### Formation energy and band gap for a set of crystals of space group P1

This table holds calculated formation energy and band gap for 10 crystals of space group P1. The calculations were done in VASP at the PBE level. The mean atomic mass in the table is not a result of the calculations. It follows directly from the formula.

\begin{tabular}{lrrr}
\hline
crystal & formation energy (eV/atom) & band gap (eV) & mean atomic mass (u) \\
\hline
AlGaIn2Sb4 & -0.1312 & 0.00 & 101.67 \\
LuTaO4 & -3.2390 & 3.33 & 69.99 \\
Ga2Se2S & -0.6018 & 1.08 & 65.89 \\
Mg2Zn2Si4P5N3 & -0.4952 & 1.10 & 30.54 \\
TeSe5 & -0.0007 & 0.78 & 87.08 \\
Si16Ge3C & 0.0682 & 0.35 & 33.96 \\
Sc2Al3CuO8 & -2.8462 & 1.90 & 25.89 \\
MgZnSi2P3N & -0.4527 & 1.43 & 31.60 \\
Si5Ge3 & 0.1735 & 0.00 & 44.79 \\
Co2Ni2SiGe3 & -0.3330 & 0.00 & 60.15 \\
\hline
\end{tabular}

If one sorts the crystals by band gap, the formation energy mostly moves the other way: a larger band gap tends to come with a lower formation energy. The tendency does not hold for TeSe5 and Co2Ni2SiGe3. With 0.78 eV against 0.00 eV, TeSe5 has the larger band gap, but with -0.0007 eV/atom against -0.3330 eV/atom, its formation energy is higher.

Si16Ge3C and AlGaIn2Sb4 form a further exception. Of the two, Si16Ge3C has the larger band gap, 0.35 eV versus 0.00 eV for AlGaIn2Sb4. Its formation energy, however, is higher: 0.0682 eV/atom for Si16Ge3C and -0.1312 eV/atom for AlGaIn2Sb4. The 3 crystals that contain germanium have a mean band gap of 0.12 eV. For the others, the mean is 1.37 eV.